For 9 crystals of space group P31m, we calculated the formation energy and minimum direct gap. The calculations used PBEsol and were carried out in Quantum ESPRESSO 7.5. No calculation was needed for the mean atomic mass. The chemical formula fixes it.

| crystal | mean atomic mass (u) | formation energy (eV/atom) | minimum direct gap (eV) |
|---|---|---|---|
| Al3GaB2As6 | 51.8 | -0.134 | 0.5 |
| Al2In3BN6 | 41.1 | -0.440 | 0.8 |
| Al3GaB2P6 | 29.8 | -0.328 | 1.3 |
| Al5GaAs6 | 54.5 | -0.411 | 1.4 |
| Al6P5N | 27.6 | -0.659 | 1.6 |
| Al6SbAs3P2 | 47.5 | -0.416 | 1.6 |
| Sc2Ga3InN6 | 41.5 | -0.841 | 2.0 |
| Rb4Au6S5 | 112.3 | -0.600 | 2.2 |
| Cs4Au6S5 | 124.9 | -0.644 | 2.3 |

At the top of the minimum direct gap scale sits Cs4Au6S5, with 2.3 eV. At the bottom sits Al3GaB2As6, with 0.5 eV. In most cases, the crystals with the larger minimum direct gap show the lower formation energy. Al5GaAs6 and Al2In3BN6 break the pattern. The minimum direct gap of Al5GaAs6, 1.4 eV, is larger than the 0.8 eV of Al2In3BN6. Even so, its formation energy is higher: -0.411 eV/atom against -0.440 eV/atom. Crystals that contain boron number 3 here. They have a mean minimum direct gap of 0.9 eV, while the others have one of 1.9 eV.